For 19 crystals that contain indium, the table gives the Poisson's ratio, bulk modulus, mean nearest-neighbour distance and formation energy as calculated with MACE-MPA-0+D3(BJ) in MACE.

```
crystal      structure  Poisson's ratio  bulk modulus (GPa)  mean nearest-neighbour distance (Å)  formation energy (eV/atom)
LuInSi2O7           C2           0.3091              150.20                                 1.73                     -2.9922
ScInO3             R3c           0.3111              169.56                                 2.08                     -2.7594
AlGa3InN5         P2/m           0.2736              218.12                                 2.11                     -0.3161
ZnIn4CdO8        F-43m           0.3416              137.07                                 2.14                     -1.6856
Sc3In2N5          R-3m           0.2447              191.84                                 2.26                     -1.1985
YScInN3           Imm2           0.2410              183.59                                 2.29                     -1.2539
Al5InP6           P31m           0.3118               92.76                                 2.37                     -0.5018
Al2GaInS6           R3           0.3277               96.15                                 2.39                     -0.8869
Al2GaIn4P7         R3m           0.3127               81.63                                 2.43                     -0.2945
In4SeS3          P-3m1           0.2548               36.97                                 2.56                     -0.5804
Ga5InTe5Se          Cm           0.2632               27.74                                 2.57                     -0.3405
In2SeS          Pmn2_1           0.3097               41.43                                 2.60                     -0.5554
GaIn4SbAs4        Imm2           0.3293               55.55                                 2.60                     -0.1690
GaIn4Sb2As3         Cm           0.3275               51.25                                 2.62                     -0.1330
In4Se3S            R3m           0.2636               29.54                                 2.63                     -0.5241
InSe               R3m           0.2708               26.63                                 2.66                     -0.5047
GaIn3Bi2As2      P-4m2           0.3591               49.97                                 2.70                     -0.0344
GaInSb2           P3m1           0.3070               48.35                                 2.70                     -0.0660
In2TeSe         P6_3mc           0.3114               24.76                                 2.75                     -0.3712
```

The bulk modulus ranges from 24.76 GPa for In2TeSe to 218.12 GPa for AlGa3InN5. The bulk modulus and the mean nearest-neighbour distance mostly move in opposite directions in this table. The tendency fails for GaIn3Bi2As2 against Ga5InTe5Se: the bulk modulus of GaIn3Bi2As2 is higher (49.97 GPa versus 27.74 GPa), and still its mean nearest-neighbour distance is larger (2.70 Å versus 2.57 Å). If we take the 3 crystals that contain nitrogen, their bulk modulus averages 197.85 GPa. The rest average 69.97 GPa.